Table of elastic constant C13, lattice parameter a, Young's modulus and elastic constant C11 for crystals of space group P-6m2

For each of 7 crystals of space group P-6m2, the following table gives the elastic constant C13, lattice parameter a, Young's modulus and elastic constant C11 as calculated with MEAM in LAMMPS.

```
crystal,C13 (GPa),a (Å),Young's modulus (GPa),C11 (GPa)
Co5Pd3,138.9,2.635,200,325.9
Co5Cu,130.8,2.507,211,317.2
FeCo9,127.7,2.507,217,315.3
CrNi3,100.5,2.515,194,301.3
Fe2CoNi,127.0,2.521,188,291.3
Al3Co,81.6,2.865,100,170.6
Ti7V,74.7,2.911,113,162.4
```

With 138.9 GPa, Co5Pd3 shows the highest elastic constant C13 in the table, while the lowest elastic constant C13, 74.7 GPa, belongs to Ti7V. There is a general tendency for the elastic constant C11 to be higher where the elastic constant C13 is higher. This does not hold for Fe2CoNi compared with CrNi3. With a higher elastic constant C13, 127.0 GPa versus 100.5 GPa, Fe2CoNi nonetheless has a lower elastic constant C11, 291.3 GPa versus 301.3 GPa.